## Mean nearest-neighbour distance, work function and surface energy for films with (11-20) faces

Below are 10 films with (11-20) faces with their mean nearest-neighbour distance, work function and surface energy. All values come from PBEsol calculations run in the unnamed code.

```
crystal          crystal structure   film  mean nearest-neighbour distance (Å)  work function (eV)  surface energy (J/m²)
ZrHf5(11-20)                 P-6m2  7.9 Å                                 2.99                 3.2                   2.00
Hf2CrCN2(11-20)               P3m1  7.9 Å                                 2.05                 3.5                   3.11
Ti2GaC(11-20)             P6_3/mmc  4.6 Å                                 2.19                 3.7                   2.61
Ta2Nb2C3(11-20)                R3m  4.7 Å                                 2.07                 3.9                   3.50
YAl2Si2(11-20)               P-3m1  6.3 Å                                 2.57                 4.1                   1.20
Al3Ag(11-20)                 P-6m2  7.2 Å                                 2.69                 4.1                   1.08
CoW(11-20)                 WC type  4.0 Å                                 2.44                 4.3                   3.06
HfB2(11-20)                 P6/mmm  7.8 Å                                 2.00                 4.3                   3.98
CoSe(11-20)              NiAs type  3.5 Å                                 2.30                 4.5                   0.16
VGe2(11-20)                 P6_222  4.0 Å                                 2.47                 4.5                   1.40
```

The mean nearest-neighbour distance mostly runs against the surface energy. A crystal whose surface energy is higher usually has a smaller mean nearest-neighbour distance. ZrHf5(11-20) and CoSe(11-20) break the pattern. ZrHf5(11-20) has the higher surface energy, 2.00 J/m² to 0.16 J/m², but its mean nearest-neighbour distance is larger, 2.99 Å to 2.30 Å.